The table lists elastic constant C12, transverse speed of sound and lattice parameter c for 8 crystals of space group I4/mmm. All values were calculated with PET-MAD-S 1.6+D3(BJ) in UPET 0.3.1.

| crystal | C12 (GPa) | transverse speed of sound (km/s) | c (Å) |
|---|---|---|---|
| Cs4RbCa2As3 | 15.47 | 1.794 | 26.027 |
| CsRb4Ca2As3 | 16.45 | 1.996 | 24.883 |
| Cs5Ca2As3 | 16.81 | 1.782 | 26.003 |
| Ca4CBr4 | 21.74 | 2.689 | 16.697 |
| Ca4CI4 | 26.17 | 2.291 | 18.311 |
| Sc4GaN5 | 69.64 | 5.753 | 22.013 |
| Sc4AlN5 | 69.68 | 6.437 | 21.822 |
| YSc4N5 | 85.28 | 5.779 | 22.733 |

Where the elastic constant C12 is higher, the transverse speed of sound is mostly higher as well. Compare Cs5Ca2As3 and Cs4RbCa2As3. The elastic constant C12 is higher for Cs5Ca2As3 (16.81 GPa) than for Cs4RbCa2As3 (15.47 GPa). The transverse speed of sound is lower for Cs5Ca2As3 (1.782 km/s) than for Cs4RbCa2As3 (1.794 km/s). The 5 crystals that contain calcium have a mean transverse speed of sound of 2.110 km/s. The rest average 5.990 km/s. At 6.437 km/s, the transverse speed of sound of Sc4AlN5 is the highest here. The transverse speed of sound of Cs5Ca2As3, 1.782 km/s, is the lowest.